Table of Poisson's ratio, elastic constant C11 and longitudinal speed of sound for crystals that contain molybdenum

The table lists the Poisson's ratio, elastic constant C11 and longitudinal speed of sound of 10 crystals that contain molybdenum. All values were calculated with PET-OMAD-S in UPET.

```
crystal,structure,Poisson's ratio,C11 (GPa),longitudinal speed of sound (km/s)
W3Mo5N8,P-3m1,0.257,564.9,7.234
TaWMo2,Heusler,0.335,412.8,5.094
HfVMoC2,R3m,0.298,408.4,6.045
MoSi2,P6_222,0.229,385.4,7.716
MoSiC2,R3m,0.328,333.1,7.785
HfMoPC,P3m1,0.262,323.6,6.149
TiMo3,R-3m,0.355,309.1,5.830
TaNbMoP3,P-6,0.263,269.4,6.342
Na2ZrMoO6,R3,0.288,202.8,6.439
SrMoS4,I4_1/a,0.358,55.9,3.879
```

In most cases a higher longitudinal speed of sound goes with a lower Poisson's ratio. This is a tendency, not a law. Not every pair fits. For MoSiC2 the longitudinal speed of sound is 7.785 km/s and the Poisson's ratio is 0.328. For HfMoPC they are 6.149 km/s and 0.262. The Poisson's ratio of MoSiC2 is higher, although its longitudinal speed of sound is higher. Compare MoSi2 and MoSiC2. Longitudinal speed of sound: 7.716 km/s and 7.785 km/s. Poisson's ratio: 0.229 and 0.328. Similar longitudinal speed of sound, different Poisson's ratio. The Poisson's ratio ranges from 0.229 for MoSi2 to 0.358 for SrMoS4.